### Sheets that contain zirconium: mean nearest-neighbour distance and band gap

Here we look at 12 sheets that contain zirconium. For each one, the mean nearest-neighbour distance and band gap were calculated with WC, using SIESTA.

```
crystal,mean nearest-neighbour distance (Å),band gap (eV)
ZrTaMoTe6,2.790,0.00
ZrHfTe2Se2,2.734,0.00
ZrSeS,2.598,0.59
ZrTaMoSe6,2.603,0.00
Zr2TeSe2S,2.649,0.00
Zr2SnS6,2.572,0.54
ZrHfSn2Se8,2.676,0.60
ZrTiSnS6,2.469,0.66
Zr2TiS6,2.479,0.53
ZrHfSe2S2,2.585,0.41
ZrHfSn2S8,2.540,1.20
ZrHfSn2Te8,2.896,0.00
```

The mean band gap is 0.00 eV for the 4 crystals that contain tellurium, and 0.57 eV for those that do not. There is a tendency here: the larger the band gap, the smaller the mean nearest-neighbour distance. It does not hold for every pair. Not every pair follows this. The mean nearest-neighbour distance of ZrHfSn2Se8 (2.676 Å) is larger than that of ZrHfSe2S2 (2.585 Å), even though ZrHfSn2Se8 has a larger band gap, 0.60 eV against 0.41 eV. Comparing ZrSeS with Zr2TiS6 gives another counter-example. Of the two, ZrSeS has the larger band gap, 0.59 eV rather than 0.53 eV, and yet the mean nearest-neighbour distance of ZrSeS, 2.598 Å, is larger than the 2.479 Å found for Zr2TiS6.